### Crystals of space group P6_3/mmc that contain copper and their volume per atom and formation energy

Here are 14 crystals of space group P6_3/mmc that contain copper, and for each one we've got the volume per atom and formation energy, computed with PBEsol using GPAW.

| crystal | volume per atom (Å³) | formation energy (eV/atom) |
|---|---|---|
| CuScO2 | 12.584 | −2.405 |
| CoCuSn | 13.847 | 0.114 |
| InCoCu | 13.928 | 0.158 |
| Mg2Cu3Si | 13.965 | −0.267 |
| InCu2 | 14.677 | 0.049 |
| Al3Cu | 14.857 | 0.011 |
| InCuAu | 16.524 | −0.054 |
| CaCuP | 17.989 | −0.897 |
| SrCuP | 20.229 | −0.853 |
| In3Cu | 21.659 | 0.153 |
| BaCuP | 22.693 | −0.768 |
| CuSn3 | 23.564 | 0.148 |
| TlCuI3 | 31.555 | −0.409 |
| CsCuI3 | 35.029 | −0.851 |

CsCuI3 has the largest volume per atom here, 35.029 Å³. At the other end is CuScO2, with 12.584 Å³. As far as this table goes, volume per atom and formation energy look unrelated. Here's a clean series where only one element changes down the group: CaCuP 17.989 Å³, SrCuP 20.229 Å³, BaCuP 22.693 Å³. Volume per atom climbs at each step.